Calculations with PBEsol+D3 in SIESTA 5.4.2 gave the minimum direct gap, layer spacing and energy above the bulk of 7 sheets that contain selenium. The table shows the results.

```
crystal       minimum direct gap (eV)  layer spacing (Å)  energy above the bulk (J/m²)
ZnBi2Se4                         0.53             12.284                          0.54
Bi2Sb2Te3Se3                     0.51              9.681                          0.52
In2TeSe                          0.92              8.487                          0.38
In3Se2S                          1.25              8.091                          0.42
Ga2TeSe                          1.00              8.056                          0.40
Al2SeS                           2.45              7.973                          0.32
SnSe2                            0.93              5.876                          0.42
```

In this table, the energy above the bulk of ZnBi2Se4 is the highest, at 0.54 J/m². That of Al2SeS is the lowest, at 0.32 J/m². There is an inverse trend between the energy above the bulk and the minimum direct gap. Crystals with a higher energy above the bulk mostly show a smaller minimum direct gap. In3Se2S and In2TeSe break the pattern. The energy above the bulk is 0.42 J/m² for In3Se2S and 0.38 J/m² for In2TeSe. The minimum direct gap is 1.25 eV for In3Se2S and 0.92 eV for In2TeSe, so that of In3Se2S is larger.